## Worked example: net spin moments per atom of crystals that contain scandium

Here we look at 8 crystals that contain scandium. Their net spin moments per atom, given in the table, come from calculations with PBE carried out in CP2K. The calculations were done on structures relaxed beforehand with a separate method, PBEsol. The mean atomic mass is simply obtained from the formula of each crystal, not from the calculations.

```
crystal      structure  mean atomic mass (u)  net moment per atom (μB)
ScMnO3        P6_3/mmc                 29.58                     0.768
YScTi2O6        P2_1/c                 32.56                     0.200
LaScMn2O6        P-3m1                 38.97                     0.800
Sc2TiBiO6           R3                 44.28                     0.100
La2ScTiO6          R-3                 46.66                     0.100
Sc2Fe17C3         R-3m                 48.88                     1.481
La2ScRuO6        Fm-3m                 51.98                     0.096
ScFe2      cubic Laves                 52.22                     0.917
```

Of all the crystals in the table, Sc2Fe17C3 has the largest net spin moment per atom, 1.481 μB, and La2ScRuO6 the smallest, 0.096 μB. Sorting the crystals by mean atomic mass leaves the net spin moment per atom scattered, so within this table the two are not clearly related.